### Mean nearest-neighbour distance and surface energy of films that contain oxygen

I ran MACE-MPA-0 calculations in MACE for 15 films that contain oxygen. The table gives their mean nearest-neighbour distance and surface energy.

```
crystal          crystal structure    film  mean nearest-neighbour distance (Å)  surface energy (J/m²)
CuO(101)                  P4_2/mmc  10.1 Å                                1.897                    0.5
NbCrO4(100)                  I-4m2   3.9 Å                                1.926                    0.6
TiZnO3(0001)                   R-3   4.6 Å                                1.909                    0.7
Mg3Zn2O5(110)               I4/mmm   4.2 Å                                2.121                    0.7
YNbO4(001)                    P2/c   5.3 Å                                1.957                    0.7
Y2ScAlO6(11-20)                R-3   5.5 Å                                1.956                    0.9
MgZn2O3(010)                  Imm2  14.5 Å                                1.965                    0.9
SiO2(110)                   rutile  11.9 Å                                1.748                    1.0
MgO(10-10)                P6_3/mmc  12.2 Å                                2.004                    1.0
MgZn3O4(11-20)                P3m1   4.9 Å                                1.929                    1.1
CdO(110)                 rock salt   9.9 Å                                2.326                    1.1
LaBO3(010)                  P2_1/m   7.7 Å                                1.575                    1.1
TaNO(001)                   P2_1/c   5.2 Å                                1.951                    1.2
ZrHfO4(100)                   Pmmn   8.9 Å                                2.079                    1.3
WO3(11-20)                  P6/mmm   8.7 Å                                1.915                    1.4
```

The mean nearest-neighbour distance of CdO(110) is the largest here, 2.326 Å. The mean nearest-neighbour distance of LaBO3(010) is the smallest, 1.575 Å. Sorting by mean nearest-neighbour distance doesn't bring the surface energy into any clear order. Similar mean nearest-neighbour distance doesn't mean similar surface energy here. TiZnO3(0001) and WO3(11-20) have 1.909 Å and 1.915 Å for the first, and 0.7 J/m² and 1.4 J/m² for the second.